The table lists maximum atomic spin moment and maximum gap near the Fermi level for 6 point defects in crystals that contain lanthanum. All values were calculated at the PBE level with VASP 6.6.1.

<table>
<tr><th>crystal</th><th>crystal structure</th><th>defect</th><th>max. spin moment of an atom (μB)</th><th>max. gap near the Fermi level (eV)</th></tr>
<tr><td>La2Lu2Y2O9</td><td>P3m1</td><td>N-doped, cell of 45 atoms</td><td>0.376</td><td>3.36</td></tr>
<tr><td>LaPO4</td><td>I4_1/amd</td><td>N-doped, cell of 36 atoms</td><td>0.515</td><td>3.30</td></tr>
<tr><td>La2TiPbO6</td><td>R-3</td><td>Sb-doped, cell of 40 atoms</td><td>0.136</td><td>2.03</td></tr>
<tr><td>LaCuO2</td><td>R-3m</td><td>12.5% Zn</td><td>0.126</td><td>2.03</td></tr>
<tr><td>LaInCu2O4</td><td>C2/m</td><td>12.5% N, +2% biaxial strain in the (001) plane</td><td>0.316</td><td>0.77</td></tr>
<tr><td>LaCeBr6</td><td>P-6</td><td>16.7% S</td><td>0.000</td><td>0.38</td></tr>
</table>

The maximum gap near the Fermi level tends to follow the maximum atomic spin moment. Higher values of one mostly come with higher values of the other. Compare LaInCu2O4 with 12.5% N (maximum atomic spin moment 0.316 μB, maximum gap near the Fermi level 0.77 eV) with LaCuO2 with 12.5% Zn (maximum atomic spin moment 0.126 μB, maximum gap near the Fermi level 2.03 eV). Here the crystal with the larger maximum atomic spin moment has the smaller maximum gap near the Fermi level.